Work function, surface energy and density of states near the Fermi level of 14 films that contain copper, from PBEsol calculations in SIESTA.

| crystal | crystal structure | film | work function (eV) | surface energy (J/m²) | DOS within 0.2 eV of the Fermi level (states/eV per atom) |
|---|---|---|---|---|---|
| CuW(100) | P4/nmm | 7.9 Å | 3.664 | 3.1 | 0.84 |
| NiCu(10-10) | R-3m | 5.7 Å | 4.658 | 2.8 | 1.32 |
| CoCu2Ru(11-20) | P3m1 | 7.7 Å | 4.337 | 2.7 | 0.98 |
| Al5Cu3Ru2(100) | C2/m | 12.1 Å | 4.426 | 2.5 | 0.44 |
| NiCu6(001) | C2/m | 7.5 Å | 4.424 | 2.4 | 0.42 |
| ZnCu2(100) | I4/mmm | 5.3 Å | 4.174 | 2.0 | 0.30 |
| Al6Ni5Cu(010) | Cmmm | 18.3 Å | 4.612 | 2.0 | 0.42 |
| CoCuSiGe(010) | Pmc2_1 | 5.7 Å | 4.029 | 1.9 | 0.77 |
| NiCu3Ag2(100) | C2/m | 8.0 Å | 4.333 | 1.7 | 0.52 |
| Cu3Se2(100) | P-42_1m | 9.4 Å | 5.526 | 1.3 | 0.68 |
| Al3Cu(111) | Cu3Au type | 6.7 Å | 4.025 | 1.0 | 0.39 |
| Li4AlCu2Ag(11-20) | R-3m | 10.6 Å | 3.071 | 1.0 | 0.39 |
| CuAu5Sn6(100) | C2/m | 19.8 Å | 4.561 | 0.9 | 0.40 |
| Cu2GeSe3(010) | Imm2 | 11.7 Å | 4.890 | 0.4 | 0.14 |

The largest work function belongs to Cu3Se2(100) at 5.526 eV, the smallest work function to Li4AlCu2Ag(11-20) at 3.071 eV. No clear link between work function and surface energy appears here. For Al6Ni5Cu(010) and CuAu5Sn6(100), work function is nearly equal at 4.612 eV and 4.561 eV, yet surface energy is 2.0 J/m² and 0.9 J/m².